The table lists the elastic constant C33, maximum zone-centre phonon frequency without LO shift and elastic constant C11 of 8 crystals that contain sulfur, calculated with MACE-MPA-0+D3(BJ) in MACE.

| crystal | C33 (GPa) | max. phonon at Γ, no LO shift (cm⁻¹) | C11 (GPa) |
|---|---|---|---|
| Zn2Be3Cd2S7 (R3m) | 172.49 | 604.87 | 118.41 |
| MoSnS4 (P-6m2) | 94.85 | 425.06 | 169.29 |
| MgCdSeS (R3m) | 80.84 | 331.13 | 77.91 |
| GaInS2 (P3m1) | 58.77 | 323.49 | 80.32 |
| Hf2TiSe3S3 (P3m1) | 53.84 | 327.12 | 128.95 |
| Ga3In5S8 (P3m1) | 46.45 | 316.89 | 74.62 |
| GeSeS (P3m1) | 44.81 | 322.89 | 127.41 |
| In2SeS (R3m) | 31.93 | 272.69 | 73.61 |

At the two ends of the maximum zone-centre phonon frequency without LO shift range are Zn2Be3Cd2S7, with 604.87 cm⁻¹, and In2SeS, with 272.69 cm⁻¹. The maximum zone-centre phonon frequency without LO shift mostly follows the elastic constant C33. A crystal whose elastic constant C33 is higher usually also has a higher maximum zone-centre phonon frequency without LO shift. GaInS2 and Hf2TiSe3S3 break the pattern. GaInS2 has the higher elastic constant C33, 58.77 GPa to 53.84 GPa, but its maximum zone-centre phonon frequency without LO shift is lower, 323.49 cm⁻¹ to 327.12 cm⁻¹. Among the 4 crystals that contain selenium, the maximum zone-centre phonon frequency without LO shift averages 313.46 cm⁻¹. The other crystals average 417.58 cm⁻¹.